# Band gap, density and formation energy of crystals of space group C2/m that contain oxygen, calculated values

For 16 crystals of space group C2/m that contain oxygen, the band gap, density and formation energy were computed with PBEsol in VASP. The table shows them.

| crystal | band gap (eV) | density (g/cm³) | formation energy (eV/atom) |
|---|---|---|---|
| Mg8ZnCdO10 | 2.704 | 4.51 | −2.476 |
| ZrHf2NbO8 | 0.000 | 7.54 | −3.304 |
| ScInSi2O7 | 3.553 | 4.20 | −2.809 |
| AlIn3Cu4O8 | 0.520 | 6.13 | −1.390 |
| Mg4SiSnO8 | 3.056 | 4.15 | −2.570 |
| HfSiGe2O8 | 2.354 | 6.85 | −2.437 |
| LiCo2AuO4 | 0.380 | 7.81 | −1.107 |
| Hf2GeSnO8 | 1.830 | 8.90 | −2.478 |
| Mg2P2O7 | 5.382 | 3.15 | −2.654 |
| AlCo2AgO4 | 0.000 | 6.34 | −1.050 |
| CrCo2CuO4 | 0.000 | 6.21 | −0.919 |
| LaGa2Ag3O6 | 1.061 | 7.00 | −1.552 |
| Li3GaIn2O6 | 2.652 | 5.61 | −1.877 |
| Y2Si2O7 | 4.824 | 4.03 | −3.343 |
| NbGaO4 | 3.577 | 5.04 | −2.447 |
| LaTaSn2O6 | 1.463 | 7.08 | −2.367 |

In most cases, the crystal with the higher density has the smaller band gap. An exception is Hf2GeSnO8: its density is higher than that of AlCo2AgO4 (8.90 g/cm³ against 6.34 g/cm³), yet its band gap is larger (1.830 eV against 0.000 eV).